**Calculated density, volume per atom and minimum direct gap of crystals that contain oxygen**

For 16 crystals that contain oxygen, the table gives the density, volume per atom and minimum direct gap obtained from PBE+D3 calculations in CP2K 2026.2.

```
crystal	structure	density (g/cm³)	volume per atom (Å³)	minimum direct gap (eV)
Bi4PClO4	C2/m	8.265	19.42	0.26
SnO2	Pa-3	7.140	11.68	0.33
Ba2In2O5	Ima2	6.073	17.75	0.82
In2CdGeO6	R3	6.790	12.49	0.98
ZnGeO3	R3c	6.192	9.98	1.18
SnCO4	P2_1	4.605	11.70	1.72
AlGa2InO6	Cm	5.493	11.40	1.79
MgIn2GeO6	R3	6.117	11.47	1.79
KIO3	R3m	3.859	18.42	1.84
AgNO3	R-3c	4.219	13.37	1.87
AlAgO2	P6_3/mmc	6.216	11.14	2.41
MgZnO2	P4/mmm	5.150	9.81	2.71
LaAgO2	P6_3/mmc	5.886	19.66	2.85
Mg4SiSnO8	F-43m	4.089	10.79	3.13
GeO2	P4_12_12	3.882	14.92	3.16
MgSiO3	Imm2	3.768	8.85	4.24
```

The density ranges from 3.768 g/cm³ for MgSiO3 to 8.265 g/cm³ for Bi4PClO4. Crystals with a higher density mostly have a smaller minimum direct gap. The tendency does not hold for AlAgO2 and SnCO4. Of the two, AlAgO2 has the higher density (6.216 g/cm³ against 4.605 g/cm³), while its minimum direct gap is larger: 2.41 eV against 1.72 eV.